Point defects in crystals that contain gallium: change in volume per atom and distance to the site's neighbours

Calculations with PBEsol, performed in Quantum ESPRESSO, provide the change in volume per atom and distance to the site's neighbours of the 19 point defects in crystals that contain gallium gathered in the following table.

| crystal | crystal structure | defect | change in volume (%) | mean distance to neighbours (Å) |
|---|---|---|---|---|
| GaIn3As4 | R3m | 16.7% Zn | -3.4 | 2.4772 |
| Li5GaTeN2 | P4/mmm | Cl-doped, cell of 36 atoms | -1.4 | 2.8612 |
| AlGa3P4 | P-42m | 8.33% Si, +2.4% biaxial strain in the (001) plane | -1.4 | 2.2939 |
| Y2AlGaO6 | R3 | In-doped, cell of 40 atoms | -0.6 | 2.2255 |
| GaMo2C | P6_3/mmc | 25% W | 0.2 | 2.1082 |
| AlGaInN3 | P3m1 | 16.7% Ge | 0.3 | 1.9056 |
| Ga3In3As5P | Pmm2 | 20% S | 0.3 | 2.5495 |
| Al2Ga3Sb5 | R3m | Hg-doped, cell of 30 atoms | 0.8 | 2.7455 |
| Sc2AlGaO6 | R3 | Zr-doped, cell of 40 atoms | 1.0 | 2.1242 |
| GaIn2As3 | P3m1 | Sb-doped, cell of 36 atoms | 1.2 | 2.7628 |
| AlGa5N6 | P3m1 | 5.56% O | 1.2 | 2.0222 |
| Al2Ga2InN5 | Cm | 20% C | 2.8 | 2.0182 |
| GaN | wurtzite | Hf-doped, cell of 36 atoms | 2.8 | 2.0354 |
| GaIn4As3P2 | R3m | 16.7% Te | 3.4 | 2.8745 |
| AlGaO3 | P2_1 | 16.7% N | 3.6 | 1.8908 |
| Al2GaF9 | Cmmm | Cl-doped, cell of 24 atoms | 4.5 | 2.1825 |
| Ga2Pt | antifluorite | Pb-doped, cell of 24 atoms | 4.9 | 2.8817 |
| AlGaIn2O6 | P-6m2 | 16.7% F | 6.4 | 1.9676 |
| Ga2AsN | R3m | 25% S | 9.2 | 2.5156 |

For these crystals, the change in volume per atom and the distance to the site's neighbours appear to vary independently of one another. At one end of the range stands Ga2AsN with 25% S, with a change in volume per atom of 9.2 %, and at the other GaIn3As4 with 16.7% Zn, with -3.4 %.